## Calculated distance to the site's neighbours and change in volume per atom for point defects in crystals that contain indium

For 11 point defects in crystals that contain indium, the table reports the distance to the site's neighbours and change in volume per atom. These are calculated values: VASP 6.6.1 was used with PBE+D3(BJ) throughout.

| crystal | crystal structure | defect | mean distance to neighbours (Å) | change in volume (%) |
|---|---|---|---|---|
| In2Te5 | Cmc2_1 | 12.5% Sn | 2.9877 | −0.54 |
| Ga2In6Se5S3 | Pm | 20% Br | 2.8177 | 1.13 |
| VInP2I2 | P-6m2 | Cl-doped, cell of 24 atoms | 2.8059 | −1.68 |
| GaIn3Te2Se2 | P3m1 | 16.7% Hg | 2.7869 | −1.50 |
| Ga3InSe2S2 | P3m1 | Pb-doped, cell of 32 atoms | 2.7511 | 2.72 |
| GaInTe2 | P-6m2 | Cl-doped, cell of 32 atoms | 2.6692 | 0.07 |
| AlIn2SbAs2 | P3m1 | 25% Cd | 2.6635 | −1.22 |
| In4Se3S | P3m1 | Hg-doped, cell of 32 atoms | 2.6629 | −0.82 |
| Ga2In2Se3S | P3m1 | Cl-doped, cell of 32 atoms | 2.6367 | 1.52 |
| VInP2Br2 | P-6m2 | 25% Si | 2.4591 | −0.11 |
| GaInS2 | P6_3mc | 12.5% Si, +1.5% biaxial strain in the (0001) plane | 2.3191 | −0.50 |

The largest change in volume per atom in the table belongs to Pb-doped Ga3InSe2S2, at 2.72 %. The smallest belongs to Cl-doped VInP2I2, at −1.68 %. There is no clear connection between the distance to the site's neighbours and the change in volume per atom among these crystals. For the 5 crystals in the table that contain sulfur, the change in volume per atom averages 0.81 %, while the remaining crystals average −0.83 %. With a distance to the site's neighbours of 2.8177 Å for Ga2In6Se5S3 with 20% Br and 2.8059 Å for Cl-doped VInP2I2, the two are close in this respect. Their change in volume per atom, however, differs clearly, at 1.13 % against −1.68 %.